# Minimum optical phonon frequency, maximum zone-centre phonon frequency without LO shift and density for a set of crystals that contain hafnium

The table below lists the calculated minimum optical phonon frequency, maximum zone-centre phonon frequency without LO shift and density of 8 crystals that contain hafnium, obtained with PET-OMAD-S+D3(BJ) in UPET 0.3.1. Keep in mind that the mean atomic mass follows from the formula alone.

```
crystal	structure	min. optical phonon at Γ (cm⁻¹)	mean atomic mass (u)	max. phonon at Γ, no LO shift (cm⁻¹)	density (g/cm³)
MgHfS3	P4mm	-38.5	60	414.11	4.17
SrHfO3	cubic perovskite	-45.5	63	600.70	7.71
Hf2SN2	P-3m1	120.7	83	634.51	10.18
Hf3Ge3N8	R-3m	56.1	62	807.34	9.00
SrLiHfBiO6	F-43m	-209.3	58	837.18	7.09
HfSi3C4	R3m	58.1	39	914.51	5.64
HfSiGeN4	Pm	-185.2	48	992.00	6.48
Hf3Si3N8	Imm2	86.5	52	992.78	8.01
```

At the top of the range stands Hf3Si3N8, with a maximum zone-centre phonon frequency without LO shift of 992.78 cm⁻¹. At the bottom stands MgHfS3, with 414.11 cm⁻¹. If the rows are compared pairwise, the one with the higher maximum zone-centre phonon frequency without LO shift usually has the lower mean atomic mass.

Hf2SN2 runs against this trend. Its maximum zone-centre phonon frequency without LO shift is higher than that of MgHfS3 (634.51 cm⁻¹ against 414.11 cm⁻¹), yet its mean atomic mass is higher (83 u against 60 u). The 3 crystals that contain silicon have a mean maximum zone-centre phonon frequency without LO shift of 966.43 cm⁻¹. The others average 658.77 cm⁻¹. As usual, imaginary phonon frequencies appear in the table with a negative sign. Where one occurs, the structure is not stable in this form.